Calculated density of states near the Fermi level, work function and maximum atomic spin moment of films that contain cobalt

This table gives calculated density of states near the Fermi level, work function and maximum atomic spin moment for 14 films that contain cobalt. The method is revPBE, and the calculations were done in SIESTA. Before these calculations, the structures had been relaxed with PBEsol.

```
crystal,crystal structure,film,DOS within 0.2 eV of the Fermi level (states/eV per atom),work function (eV),max. spin moment of an atom (μB)
Fe2CoPd(110),P4/mmm,5.7 Å,0.651,4.40,3.035
ZrTiCoSi2(100),I-4m2,7.5 Å,0.679,3.62,0.775
Mn2CoNiP2(010),P2_1/m,5.1 Å,0.682,4.25,3.280
CoCu2(110),I4/mmm,3.5 Å,0.688,4.42,1.813
AlCo(10-10),R-3m,5.4 Å,0.853,3.93,1.365
MnCoNiPd(110),Pmm2,8.5 Å,0.884,4.44,3.990
FeCoO2(110),P4/mmm,6.3 Å,0.908,3.46,3.740
CoCu3Ag(010),Imm2,3.6 Å,0.909,4.28,1.853
Fe2Co3Ni3(111),–,"8 Å, Co at the surface",0.933,4.64,2.842
CoCuPt2(110),Pmmm,6.5 Å,1.012,4.91,2.033
FeCo4(110),I4/mmm,5.2 Å,1.171,4.22,2.942
FeCoNi(100),I4mm,4.9 Å,1.178,3.85,2.904
AlCo2Pt(110),Pmmm,8.5 Å,1.289,4.59,1.539
CoNiPd(11-20),P3m1,3.9 Å,1.354,4.06,2.063
```

MnCoNiPd(110) has the largest maximum atomic spin moment in the table, 3.990 μB. The smallest maximum atomic spin moment belongs to ZrTiCoSi2(100), at 0.775 μB. No clear trend links the densities of states near the Fermi level to the maximum atomic spin moments in these data.

The maximum atomic spin moment of CoCuPt2(110) is 2.033 μB, close to the 2.063 μB of CoNiPd(11-20). The density of states near the Fermi level, however, is 1.012 states/eV per atom for CoCuPt2(110) and 1.354 states/eV per atom for CoNiPd(11-20). Of the crystals listed, 5 contain iron. Their mean maximum atomic spin moment is 3.093 μB, while the remaining crystals average 2.079 μB.